Volume per atom, maximum zone-centre phonon frequency without LO shift and elastic constant C33 for crystals of space group P4/nmm

The table below lists the volume per atom, maximum zone-centre phonon frequency without LO shift and elastic constant C33 of 12 crystals of space group P4/nmm, all calculated with PBEsol in the unnamed plane-wave code.

| crystal | volume per atom (Å³) | max. phonon at Γ, no LO shift (cm⁻¹) | C33 (GPa) |
|---|---|---|---|
| BaMgGa | 29.37 | 226 | 34 |
| BaGa2 | 26.95 | 173 | 38 |
| LiCdBi | 22.81 | 306 | 47 |
| ThInTe | 28.44 | 153 | 91 |
| YMnGa | 18.92 | 241 | 114 |
| KLaHfO4 | 15.49 | 749 | 129 |
| PaSb2 | 26.31 | 165 | 141 |
| ZrCoGe2 | 15.62 | 312 | 190 |
| ZrPtGe2 | 16.96 | 229 | 209 |
| LaNiBP | 16.00 | 647 | 224 |
| NiPtGe | 13.41 | 286 | 352 |
| TaNbC2 | 10.98 | 637 | 743 |

Crystals with a larger volume per atom mostly have a lower elastic constant C33. Not every pair follows this. Although ZrPtGe2 has a larger volume per atom than KLaHfO4 (16.96 Å³ against 15.49 Å³), its elastic constant C33 is higher (209 GPa against 129 GPa). Likewise, PaSb2 and YMnGa do not follow the tendency. For PaSb2 we find a volume per atom of 26.31 Å³ and an elastic constant C33 of 141 GPa, for YMnGa a volume per atom of 18.92 Å³ and an elastic constant C33 of 114 GPa. So PaSb2 has the larger volume per atom, while its elastic constant C33 is higher.